## Computed density and formation energy for crystals of space group Pm-3m

The table that follows gathers 15 crystals of space group Pm-3m together with their density and formation energy. The values are not measured but calculated, with SCAN as implemented in VASP.

```
crystal	density (g/cm³)	formation energy (eV/atom)
Ca3SiO	2.64	-1.648
Mg3SiO	2.69	-1.150
Ca3ZnO	3.02	-1.363
Ca3SnSe	3.27	-1.066
Sr3SiO	4.00	-1.487
Sr3ZnO	4.19	-1.224
GaAl3As4	5.10	-0.178
Mg3PbSe4	5.35	-1.099
ScZn3B	5.79	0.196
Ga3AlAs4	5.96	-0.043
V4CN3	6.16	-0.987
Cr3GaO	7.34	-0.241
Nb4CN3	7.98	-0.881
ZnNi3N	8.29	-0.166
Ta4CN3	15.16	-0.840
```

No crystal in the table exceeds ScZn3B in formation energy (0.196 eV/atom), and none falls below Ca3SiO (-1.648 eV/atom). Looking down the table, I see that the crystals with a higher formation energy mostly show a higher density too. A counterexample: ScZn3B (formation energy 0.196 eV/atom, density 5.79 g/cm³) and Ta4CN3 (formation energy -0.840 eV/atom, density 15.16 g/cm³). The formation energy of ScZn3B is higher, yet its density is lower. Among the crystals that contain gallium, of which there are 3, the formation energy averages -0.154 eV/atom, while among the rest it averages -0.976 eV/atom. The series V4CN3 -0.987 eV/atom, Nb4CN3 -0.881 eV/atom, Ta4CN3 -0.840 eV/atom differs in a single element, taken from successive rows of one group, and the formation energy grows steadily along it.